### Minimum optical phonon frequency and shear modulus of crystals of space group I-4m2

So we have 10 crystals of space group I-4m2. For each, the table shows the minimum optical phonon frequency and shear modulus, calculated with MACE-MPA-0. The code was MACE 0.3.16.

| crystal | min. optical phonon at Γ (cm⁻¹) | shear modulus (GPa) |
|---|---|---|
| CdHgTeSe | 11.4 | 13 |
| Mg3Te2Se | 48.2 | 14 |
| Ni3Pd3Sb2 | 55.5 | 43 |
| In3As2P | 56.2 | 23 |
| AlGa4As4P | 61.4 | 37 |
| ErCoAuB2 | 95.9 | 77 |
| HfCoNiSi2 | 105.4 | 86 |
| NbAl2Pt | 111.2 | 58 |
| TaSi2BiO8 | 113.2 | 68 |
| AlB2PN2 | 221.8 | 91 |

Which crystal has the highest minimum optical phonon frequency? That's AlB2PN2, at 221.8 cm⁻¹. The lowest belongs to CdHgTeSe, at 11.4 cm⁻¹. Now compare the shear modulus with the minimum optical phonon frequency. A higher shear modulus mostly comes with a higher minimum optical phonon frequency. Here's an exception. The shear modulus of ErCoAuB2, 77 GPa, is higher than the 58 GPa of NbAl2Pt. Even so, the minimum optical phonon frequency of ErCoAuB2 is lower: 95.9 cm⁻¹, where NbAl2Pt has 111.2 cm⁻¹. Split the table. The 3 crystals that contain aluminium have a mean minimum optical phonon frequency of 131.5 cm⁻¹. The others have 69.4 cm⁻¹.